Here we give the band gaps for 9 crystals that contain silicon. These are calculated values, obtained with PBE+D3(BJ) in ABINIT. The atomic positions and cell shapes had already been relaxed with PBE, not with the method used for these calculations. The mean atomic mass depends only on the formula, so it is not a result of the calculations.

```
crystal  structure  mean atomic mass (u)  band gap (eV)
SiO2        P3_221                  20.0           5.72
Si2N2O      Cmc2_1                  20.0           4.93
Si2GeO6         C2                  25.0           4.56
MgSiO3        C2/c                  20.1           4.53
Si3N4       P6_3/m                  20.0           4.28
Si3N4        I-43d                  20.0           4.06
Si5GeC6       P31m                  23.8           2.39
Si5SnC6       P3m1                  27.6           0.94
Si5PbC6       P3m1                  35.0           0.26
```

In this set, a larger band gap generally comes with a lower mean atomic mass, although the relation is not strict. The trend has exceptions. Si2GeO6 has a larger band gap than Si3N4 (I-43d) (4.56 eV against 4.06 eV), yet its mean atomic mass, 25.0 u, is higher than that of Si3N4 (I-43d), 20.0 u.